# Point defects in crystals that contain barium: distance to the site's neighbours and change in volume per atom

This table lists the distance to the site's neighbours and change in volume per atom of 14 point defects in crystals that contain barium. The values were calculated with PET-OMAD-S in UPET.

\begin{tabular}{lrrrr}
\hline
crystal & crystal structure & defect & mean distance to neighbours (Å) & change in volume (\%) \\
\hline
BaPtGe & P2\_13 & 12.5\% K & 3.774 & -0.21 \\
BaPtSi3 & I4mm & La-doped, cell of 25 atoms & 3.303 & -1.57 \\
BaMg2P2 & P-3m1 & 11.1\% Rb & 3.286 & 0.25 \\
BaB6 & Pm-3m & Sr-doped, cell of 28 atoms & 3.110 & -1.17 \\
BaMoO3 & cubic perovskite & Cs-doped, cell of 40 atoms & 2.889 & 0.02 \\
BaTaO3 & cubic perovskite & Ca-doped, cell of 40 atoms & 2.832 & -0.82 \\
BaAl4 & I4/mmm & 3.12\% Si & 2.626 & -0.35 \\
BaLiAgGeSe4 & I-4 & In-doped, cell of 32 atoms & 2.561 & 1.10 \\
Ba3Zr2O7 & I4/mmm & 7.14\% Cl & 2.520 & 3.72 \\
Ba2Ti6O13 & C2/m & 7.69\% Cl & 2.463 & 6.67 \\
BaWO4 & I4\_1/a & 6.25\% Se & 2.311 & 5.93 \\
Ba2TaSnO6 & P4/mmm & Bi-doped, cell of 40 atoms & 2.269 & 2.70 \\
Ba2LaTaO6 & R-3 & 4.17\% F & 2.232 & 0.54 \\
BaReO3 & cubic perovskite & 12.5\% Nb & 2.002 & 0.69 \\
\hline
\end{tabular}

When the change in volume per atom is larger, the distance to the site's neighbours is usually smaller. Comparing Ba3Zr2O7 with 7.14% Cl and Ba2LaTaO6 with 4.17% F shows an exception. The change in volume per atom is larger for Ba3Zr2O7 with 7.14% Cl (3.72 %) than for Ba2LaTaO6 with 4.17% F (0.54 %). The distance to the site's neighbours, however, is larger for Ba3Zr2O7 with 7.14% Cl (2.520 Å) than for Ba2LaTaO6 with 4.17% F (2.232 Å). Ba2Ti6O13 with 7.69% Cl has a change in volume per atom of 6.67 %. This is the largest change in volume per atom in the table. La-doped BaPtSi3 has the smallest change in volume per atom, at -1.57 %.